I ran SevenNet-0+D3(BJ) calculations in SevenNet for 7 films with (10-10) faces, and the table gives the resulting mean nearest-neighbour distance and surface energy.

\begin{tabular}{lrrrr}
\hline
crystal & crystal structure & film & mean nearest-neighbour distance (Å) & surface energy (J/m²) \\
\hline
AlN(10-10) & wurtzite & 10.8 Å & 1.8375 & 2.6 \\
BP(10-10) & wurtzite & 8.3 Å & 1.9023 & 1.6 \\
MgO(10-10) & wurtzite & 5.7 Å & 1.8946 & 1.6 \\
AlAs(10-10) & wurtzite & 6.9 Å & 2.4110 & 0.7 \\
SiGe2Pb3C6(10-10) & P31m & 5.2 Å & 1.9015 & 0.6 \\
ZnTe(10-10) & wurtzite & 11.1 Å & 2.5977 & 0.4 \\
CdTe(10-10) & wurtzite & 8.1 Å & 2.7706 & 0.3 \\
\hline
\end{tabular}

The highest surface energy in the table belongs to AlN(10-10) (2.6 J/m²), and the lowest to CdTe(10-10) (0.3 J/m²). Crystals with a higher surface energy tend to have a smaller mean nearest-neighbour distance, although the trend is not strict. One departure from the trend: BP(10-10) has a higher surface energy than SiGe2Pb3C6(10-10) (1.6 J/m² versus 0.6 J/m²), while its mean nearest-neighbour distance is larger (1.9023 Å versus 1.9015 Å).